# Elastic constant C44, formation energy and elastic constant C11 of crystals of two elements

The table lists the elastic constant C44, formation energy and elastic constant C11 of 7 crystals of two elements, as calculated with revTPSS in VASP 6.6.1. Unlike the other values, the mean atomic mass is obtained from the formula alone.

```
crystal    structure  mean atomic mass (u)  C44 (GPa)  formation energy (eV/atom)  C11 (GPa)
ScN        rock salt                  29.5        166                       −2.01     426.43
ZrN        rock salt                  52.6        116                       −1.87     575.19
GeSn     zinc blende                  95.7         37                        0.02      80.17
HfN        rock salt                  96.2        116                       −1.86     642.31
PbS        rock salt                 119.6         18                       −0.54     147.07
PbSe       rock salt                 143.1         16                       −0.56     135.36
PbTe       rock salt                 167.4         13                       −0.39     120.18
```

The highest elastic constant C11 in the table is found for HfN (642.31 GPa), the lowest for GeSn (80.17 GPa). The formation energy mostly decreases as the elastic constant C11 increases. HfN does not follow this tendency. Compared with ScN, it has the higher elastic constant C11 (642.31 GPa against 426.43 GPa), but the higher formation energy (−1.86 eV/atom against −2.01 eV/atom). Replacing one element by the next in its group gives the series PbS 147.07 GPa, PbSe 135.36 GPa, PbTe 120.18 GPa. The elastic constant C11 decreases throughout. Crystals that contain nitrogen, 3 in number, have a mean elastic constant C11 of 547.98 GPa. For the others the mean is 120.70 GPa.